**The electronic permittivity and elastic constant C11 of crystals that contain iodine**

Here we report calculated electronic permittivity and elastic constant C11 for 13 crystals that contain iodine. All values come from PBEsol calculations run in VASP.

| crystal | structure | electronic relative permittivity | C11 (GPa) |
|---|---|---|---|
| Na3LiI4 | P-43m | 2.8 | 13.5 |
| Cs3I2Br | P4/mmm | 3.4 | 26.7 |
| Li2CuI3 | P-3m1 | 5.7 | 50.0 |
| Rb2Mg2I3Br3 | P-6m2 | 3.4 | 23.7 |
| NaAg3I4 | P-43m | 4.6 | 29.2 |
| K3I2Br | P4/mmm | 3.3 | 38.5 |
| Ca2SbI | R-3m | 7.3 | 53.9 |
| Na2AgI3 | P-3m1 | 4.5 | 36.1 |
| BaIF | P4/nmm | 3.9 | 61.0 |
| CsKIBr | P4mm | 2.7 | 20.2 |
| Na2HgI4 | P-42m | 3.6 | 14.2 |
| BaSrIN | R3m | 6.1 | 72.5 |
| CsRbI2 | P4/mmm | 3.4 | 23.3 |

At the top end of the electronic permittivity values sits Ca2SbI with 7.3. At the bottom end is CsKIBr with 2.7. Crystals with a higher electronic permittivity mostly show a higher elastic constant C11 too, although not every pair need follow this.

One departure concerns Na2HgI4 and K3I2Br. With 3.6, Na2HgI4 has a higher electronic permittivity than K3I2Br with 3.3, but its elastic constant C11 is lower: 14.2 GPa compared with 38.5 GPa. A second exception is Li2CuI3, which has a higher electronic permittivity than BaIF (5.7 against 3.9), yet its elastic constant C11 is lower than that of BaIF (50.0 GPa against 61.0 GPa). Averaged over the 4 crystals that contain bromine, the electronic permittivity is 3.2. For the remaining crystals it is 4.7.

Not all of these crystals are necessarily accessible in practice, since calculations of this kind cannot show whether they can be made, and some exist only on paper.